## Change in volume per atom, substitution energy and distance to the site's neighbours for point defects in crystals that contain cadmium

Calculated values of change in volume per atom, substitution energy and distance to the site's neighbours follow for 8 point defects in crystals that contain cadmium. Method: PBEsol. Program: GPAW 26.7.0.

| crystal | crystal structure | defect | change in volume (%) | substitution energy (eV) | mean distance to neighbours (Å) |
|---|---|---|---|---|---|
| Cd5HgTe3S3 | P3m1 | I-doped, cell of 36 atoms | 1.090 | 0.00 | 3.018 |
| CdCu2SiSe4 | I-4 | In-doped, cell of 32 atoms | 1.109 | 0.98 | 2.654 |
| ZnCdSi2P4 | I-4 | Hg-doped, cell of 40 atoms | 0.025 | 0.38 | 2.510 |
| ZnCdTeSe | R3m | Ga-doped, cell of 28 atoms | 1.559 | 1.11 | 2.673 |
| Cd2SnTeSe2 | P3m1 | As-doped, cell of 24 atoms | -0.944 | 0.89 | 2.829 |
| Na2Cd3S4 | P-43m | Pt-doped, cell of 36 atoms | -2.187 | 3.61 | 2.398 |
| KCd13 | Fm-3c | Mg-doped, cell of 28 atoms | -0.402 | -0.24 | 2.944 |
| Cd2SnO4 | Pbam | Bi-doped, cell of 28 atoms | 2.336 | 2.49 | 2.199 |

Of the crystals listed, Pt-doped Na2Cd3S4 has the highest substitution energy (3.61 eV). The lowest belongs to Mg-doped KCd13 (-0.24 eV). Crystals with a larger distance to the site's neighbours mostly have a lower substitution energy. Ga-doped ZnCdTeSe goes against this. Its distance to the site's neighbours is larger than that of Hg-doped ZnCdSi2P4 (2.673 Å against 2.510 Å), yet its substitution energy is higher (1.11 eV against 0.38 eV).